For 10 crystals of three elements, the mean nearest-neighbour distance and minimum direct gap given below were calculated at the vdW-DF-cx level using VASP 6.6.1. The mean atomic mass requires no calculation beyond the formula and is given for reference.

| crystal | structure | mean atomic mass (u) | mean nearest-neighbour distance (Å) | minimum direct gap (eV) |
|---|---|---|---|---|
| NbAu3Se4 | P-43m | 125 | 2.55 | 0.83 |
| WSeS | P-6m2 | 98 | 2.47 | 1.01 |
| NbAg3Se4 | P-43m | 92 | 2.54 | 1.74 |
| Al3InSb4 | Amm2 | 85 | 2.69 | 0.81 |
| MoSeS | P-6m2 | 69 | 2.47 | 0.90 |
| ZrSeS | P3m1 | 67 | 2.60 | 1.18 |
| GaInS2 | P6_3mc | 62 | 2.44 | 1.06 |
| Al3InAs4 | Amm2 | 62 | 2.48 | 1.10 |
| Mo2SeS3 | P3m1 | 61 | 2.42 | 1.34 |
| AlBAs2 | R3m | 47 | 2.19 | 0.51 |

In terms of minimum direct gap, NbAg3Se4 (1.74 eV) and AlBAs2 (0.51 eV) mark the two ends of the range. For these crystals, mean atomic mass and minimum direct gap vary largely independently of one another. The 3 crystals that contain aluminium have a mean minimum direct gap of 0.81 eV, compared with 1.15 eV for the rest.